Calculated ionisation energy and band gap for films with (001) faces

Here are 10 films with (001) faces. For each I give the ionisation energy and band gap as I calculated them at the LDA level with GPAW. All structures had been relaxed with PBEsol first, and I used them as they were.

```
crystal          crystal structure                     film  ionisation energy (eV)  band gap (eV)
HfO2(001)                   rutile                    9.6 Å                    6.44           3.86
ZrO2(001)                   P2_1/c                    5.2 Å                    7.43           3.67
ScTaO4(001)                   P2/c                   10.2 Å                    7.04           3.23
SiGeO4(001)                   P2_1                   21.1 Å                    8.07           2.84
Ta2O5(001)                    C2/c                   13.4 Å                    8.72           2.64
LiGaO2(001)               P4_12_12                    4.8 Å                    6.34           2.54
MgZnO2(001)                      –  12 Å, Zn at the surface                    6.17           1.18
BaTiAg2Se4(001)               I222                    8.4 Å                    5.67           1.05
NaSb(001)                   P2_1/c                   11.0 Å                    3.69           0.77
PtI2(001)                   P2_1/c                   10.0 Å                    5.74           0.50
```

Where the ionisation energy is higher, the band gap is mostly larger as well. An exception I noticed is Ta2O5(001): its ionisation energy of 8.72 eV is above the 6.44 eV of HfO2(001), but its band gap, 2.64 eV, is smaller than the 3.86 eV I get for HfO2(001). I get the highest ionisation energy for Ta2O5(001) (8.72 eV) and the lowest ionisation energy for NaSb(001) (3.69 eV).